Calculations with PBE in VASP 6.6.1 supplied the work function and density of states near the Fermi level of the 12 films that contain lithium shown in the table. The calculations start from structures that had already been relaxed with PBEsol.

| crystal | crystal structure | film | work function (eV) | DOS within 0.2 eV of the Fermi level (states/eV per atom) |
|---|---|---|---|---|
| LiNb2O5(010) | Pmmn | 18.2 Å | 3.318 | 0.163 |
| Li9Al4(001) | C2/m | 15.5 Å | 2.893 | 0.270 |
| LiC6(10-10) | P6/mmm | 11.2 Å | 5.543 | 0.283 |
| LiSn2As2(11-20) | – | 8 Å, Sn at the surface | 4.013 | 0.305 |
| Li2ZnGe(110) | F-43m | 6.5 Å | 3.904 | 0.348 |
| LiCdAg2(110) | – | 9 Å, Cd at the surface | 3.710 | 0.388 |
| Li4AlCu2Ag(11-20) | R-3m | 10.6 Å | 3.331 | 0.400 |
| CaLiAl4Si4(11-20) | – | 8 Å, Li at the surface | 4.829 | 0.422 |
| LiMnAs(100) | P4/nmm | 9.6 Å | 3.327 | 0.472 |
| LiMoO2(11-20) | R-3m | 4.1 Å | 2.975 | 0.494 |
| Li5Mg(10-10) | P-62m | 4.6 Å | 2.949 | 0.577 |
| LiScIr6(111) | – | 9 Å, Li at the surface | 4.726 | 0.987 |

The density of states near the Fermi level ranges from 0.163 states/eV per atom for LiNb2O5(010) to 0.987 states/eV per atom for LiScIr6(111). No consistent trend connects the density of states near the Fermi level with the work function in this table.